## Estimated Vickers hardness, bulk modulus and density computed for crystals that contain arsenic

The table lists estimated Vickers hardness, bulk modulus and density for 14 crystals that contain arsenic, calculated with PBE+D3(BJ) in CP2K.

| crystal | structure | estimated Vickers hardness (GPa) | bulk modulus (GPa) | density (g/cm³) |
|---|---|---|---|---|
| Ga2In2Sb3As | R3m | 3.35 | 47 | 5.49 |
| AlGaSbAs | Pm | 5.30 | 60 | 4.69 |
| In3AsP2 | P3m1 | 4.37 | 61 | 4.98 |
| Al3Ga3Sb3As2P | P31m | 5.41 | 62 | 4.56 |
| InBSbAs | R3m | 6.07 | 69 | 5.75 |
| Al4SbAs2P | Pm | 6.01 | 70 | 3.61 |
| Ga4As3P | P-43m | 6.93 | 71 | 4.95 |
| InBAs2 | P-4m2 | 6.29 | 76 | 5.61 |
| Ga3AsP2 | Imm2 | 7.58 | 79 | 4.52 |
| AlBSbAs | R3m | 8.43 | 80 | 4.65 |
| Al3AsP2 | P3m1 | 7.01 | 82 | 2.86 |
| Al4AsP3 | R3m | 7.05 | 84 | 2.74 |
| Al4AsP3 | Amm2 | 7.06 | 84 | 2.74 |
| B2SbAs | P-4m2 | 15.79 | 116 | 5.78 |

The highest estimated Vickers hardness in the table belongs to B2SbAs (15.79 GPa), the lowest to Ga2In2Sb3As (3.35 GPa). Crystals with a higher bulk modulus mostly have a higher estimated Vickers hardness as well. Al4AsP3 (R3m) and AlBSbAs deviate from this tendency. Al4AsP3 (R3m) has the higher bulk modulus of the two (84 GPa against 80 GPa), yet its estimated Vickers hardness is lower than that of AlBSbAs (7.05 GPa against 8.43 GPa). The comparison of Al3AsP2 with Ga3AsP2 gives a further deviation. Although the bulk modulus of Al3AsP2 is higher (82 GPa against 79 GPa), the estimated Vickers hardness of Al3AsP2 is lower (7.01 GPa against 7.58 GPa). For the subset of 4 crystals that contain boron, the average estimated Vickers hardness is 9.14 GPa. The complementary subset averages 6.01 GPa.